## Crystals with the rock-salt structure: calculated density and lattice parameter a

For this part of the work we calculated the density and lattice parameter a of 15 crystals with the rock-salt structure, using r2SCAN+D4 as implemented in VASP, and the results are collected in the table below. We list the mean atomic mass only for reference, since it follows from the chemical formula and not from the calculations.

```
crystal,density (g/cm³),a (Å),mean atomic mass (u)
LiF,2.77,3.965,12.97
CoO,6.71,4.201,37.47
InPd,9.21,5.424,110.62
BaO,5.90,5.569,76.66
SnSe,6.15,5.977,98.84
CdS,5.95,5.443,72.23
YTe,6.19,6.147,108.25
ZrC,6.58,4.705,51.62
NdN,7.93,5.098,79.12
EuS,6.16,5.833,92.01
TaN,15.24,4.396,97.48
LiH,0.84,3.970,3.97
SnTe,6.39,6.349,123.16
AlN,4.18,4.024,20.49
BaCu,4.68,6.584,100.44
```

There is a general tendency for the mean atomic mass to be higher where the lattice parameter a is larger, even if not every crystal follows it. Against this trend, CdS combines a larger lattice parameter a than TaN (5.443 Å versus 4.396 Å) with a mean atomic mass that is lower (72.23 u versus 97.48 u). For the rest of the table the mean lattice parameter a is 5.347 Å, whereas for the 3 crystals that contain nitrogen it is 4.506 Å.